Results on mean nearest-neighbour distance, formation energy and density of states near the Fermi level for crystals of four elements

So far, 10 crystals of four elements have been calculated with PBEsol in GPAW, and their mean nearest-neighbour distance, formation energy and density of states near the Fermi level are listed in the table. As for the mean atomic mass, it is given by the formula rather than computed.

| crystal | structure | mean nearest-neighbour distance (Å) | mean atomic mass (u) | formation energy (eV/atom) | DOS within 0.2 eV of the Fermi level (states/eV per atom) |
|---|---|---|---|---|---|
| CaZn2SbN | Pmmm | 2.3262 | 61 | -0.2936 | 0.282 |
| SrRu2PbO6 | Fm-3m | 2.1218 | 59 | -1.4120 | 0.507 |
| HfTiSi3Ge | C2 | 2.6021 | 64 | -0.5744 | 0.345 |
| W2MoSi3Ge3 | Cm | 2.6138 | 85 | -0.2858 | 0.150 |
| BaSn2AsP | P4mm | 2.7793 | 96 | -0.2605 | 0.504 |
| InNi2AuSb | P3m1 | 2.5771 | 110 | -0.2039 | 0.396 |
| LaYAu2Bi4 | P4mm | 3.1065 | 182 | -0.6391 | 0.397 |
| ZrV2SnH2 | Pmm2 | 2.0276 | 52 | -0.1917 | 0.537 |
| LaNiPtSi2 | I4mm | 2.5162 | 90 | -0.8985 | 0.437 |
| AlInSbN | P3m1 | 2.1566 | 69 | 0.0066 | 0.240 |

In this table, formation energy and density of states near the Fermi level show no clear relation to each other. The highest formation energy in the table belongs to AlInSbN, at 0.0066 eV/atom, and the lowest to SrRu2PbO6, at -1.4120 eV/atom.